## Lattice parameter a and minimum direct gap of crystals of space group P3m1 that contain selenium

For 9 crystals of space group P3m1 that contain selenium, the lattice parameter a and minimum direct gap were calculated with LDA using CP2K 2026.2. The results are given in the table.

\begin{tabular}{lrr}
\hline
crystal & a (Å) & minimum direct gap (eV) \\
\hline
MgCdTeSe & 4.40 & 0.66 \\
MgZn3SeS3 & 3.85 & 1.53 \\
Zn5HgTe4Se2 & 4.21 & 0.29 \\
Zn8SeS7 & 3.78 & 1.53 \\
Y2CdSe4 & 4.61 & 0.43 \\
In8Se7S & 3.96 & 0.22 \\
Ga8Se7S & 3.71 & 0.74 \\
Zn6SeS5 & 3.78 & 1.56 \\
Al8Se7S & 3.68 & 1.97 \\
\hline
\end{tabular}

The largest lattice parameter a in the table is found for Y2CdSe4, with 4.61 Å. The smallest lattice parameter a is that of Al8Se7S, with 3.68 Å. In general, the lattice parameter a is smaller where the minimum direct gap is larger. One deviation concerns MgCdTeSe and In8Se7S: with 0.66 eV against 0.22 eV, MgCdTeSe has the larger minimum direct gap, yet its lattice parameter a, 4.40 Å, is larger than the 3.96 Å of In8Se7S. A mean lattice parameter a of 3.79 Å is found for the 6 crystals that contain sulfur, and one of 4.41 Å for the rest. For Al8Se7S 3.68 Å, Ga8Se7S 3.71 Å, In8Se7S 3.96 Å, the lattice parameter a grows with each step down the group of the exchanged element.